Films with (001) faces: density of states near the Fermi level and work function

This table collects calculated density of states near the Fermi level and work function for 7 films with (001) faces. The calculations were carried out in VASP 6.6.1 with PBEsol.

```json
[
  {"crystal": "ZrN(001)", "crystal structure": "rock salt", "film": "20.5 Å", "DOS within 0.2 eV of the Fermi level (states/eV per atom)": 0.34, "work function (eV)": 2.295},
  {"crystal": "YSc2(001)", "crystal structure": "–", "film": "8 Å, Sc at the surface", "DOS within 0.2 eV of the Fermi level (states/eV per atom)": 2.59, "work function (eV)": 2.861},
  {"crystal": "Th2SnSb(001)", "crystal structure": "–", "film": "13 Å, Sn at the surface", "DOS within 0.2 eV of the Fermi level (states/eV per atom)": 0.72, "work function (eV)": 3.973},
  {"crystal": "MgAl2Cu(001)", "crystal structure": "Cmcm", "film": "7.1 Å", "DOS within 0.2 eV of the Fermi level (states/eV per atom)": 0.51, "work function (eV)": 4.034},
  {"crystal": "Fe2CoO3(001)", "crystal structure": "–", "film": "13 Å, Fe at the surface", "DOS within 0.2 eV of the Fermi level (states/eV per atom)": 0.64, "work function (eV)": 4.040},
  {"crystal": "WMoSi4(001)", "crystal structure": "I4_1/amd", "film": "11.7 Å", "DOS within 0.2 eV of the Fermi level (states/eV per atom)": 0.40, "work function (eV)": 4.500},
  {"crystal": "Ni3Ru2(001)", "crystal structure": "–", "film": "9 Å, Ru at the surface", "DOS within 0.2 eV of the Fermi level (states/eV per atom)": 1.59, "work function (eV)": 5.326}
]
```

For these crystals, the work function and the density of states near the Fermi level seem to vary independently of each other. The density of states near the Fermi level is highest for YSc2(001), at 2.59 states/eV per atom, and lowest for ZrN(001), at 0.34 states/eV per atom.